The following table covers 10 crystals that contain sodium. It shows their calculated longitudinal speed of sound, shear modulus and mean nearest-neighbour distance, obtained with MACE-MPA-0 in MACE.

```
crystal                longitudinal speed of sound (km/s)  shear modulus (GPa)  mean nearest-neighbour distance (Å)
Na6Te5O (P31m)                                      2.798                    6                               2.6908
NaGa2AgTe4 (I-4)                                    2.900                    9                               2.7355
Na6BiAs (P4/mmm)                                    3.137                   10                               3.1776
Na2MgSeS (I2_12_12_1)                               4.394                   13                               2.6904
Na2Sn5Bi (I4/mmm)                                   2.936                   13                               3.3564
Na2ClF (P4/mmm)                                     4.766                   17                               2.6641
NaLi2Ga3Se3S3 (P31m)                                4.178                   20                               2.5828
BaNaCePO6 (F-43m)                                   5.946                   45                               2.0241
NaLaPb2O6 (P4/mmm)                                  5.060                   50                               2.2917
NaLiNi2O4 (P2/m)                                    6.436                   66                               1.9949
```

NaLiNi2O4 has the highest longitudinal speed of sound in the table, 6.436 km/s. At the other end, Na6Te5O has the lowest longitudinal speed of sound, 2.798 km/s. Compare the columns for shear modulus and longitudinal speed of sound. Where the shear modulus is higher, the longitudinal speed of sound is mostly higher too. Na2Sn5Bi and Na6BiAs go against this tendency. Na2Sn5Bi has the higher shear modulus of the two (13 GPa and 10 GPa), but its longitudinal speed of sound of 2.936 km/s is lower than that of Na6BiAs, which is 3.137 km/s. For the longitudinal speed of sound, a mean of 5.060 km/s holds for the 4 crystals that contain oxygen, and a mean of 3.719 km/s for the others.